For 9 crystals of three elements, the table gives the density, bulk modulus and Young's modulus. These values come from calculations with PBE, carried out in GPAW.

| crystal | density (g/cm³) | bulk modulus (GPa) | Young's modulus (GPa) |
|---|---|---|---|
| ZrWC (P3m1) | 11.00 | 216.45 | 218.06 |
| TaNbP2 (Pc) | 8.74 | 197.46 | 292.26 |
| MoSiGe (Cmcm) | 7.52 | 182.76 | 362.09 |
| AlAgO2 (R-3m) | 6.06 | 154.27 | 161.24 |
| GeSnO4 (I-4m2) | 5.66 | 153.85 | 165.20 |
| Ga2CS (R3m) | 4.51 | 82.05 | 124.94 |
| Sr2CaO3 (P-3m1) | 4.43 | 89.88 | 144.36 |
| Li2AlAg (Heusler) | 3.97 | 44.13 | 48.78 |
| KCdF3 (cubic perovskite) | 3.92 | 55.49 | 55.45 |

No crystal in the table exceeds ZrWC in density, which reaches 11.00 g/cm³ there, and none falls below KCdF3, at 3.92 g/cm³. If we compare the density with the bulk modulus, we find that the two rise together for the most part. Ga2CS does not fit this tendency: its density is higher than that of Sr2CaO3 (4.51 g/cm³ against 4.43 g/cm³), yet its bulk modulus is lower (82.05 GPa against 89.88 GPa).

PBE usually gives volumes slightly larger than measured, and so densities that are slightly too low.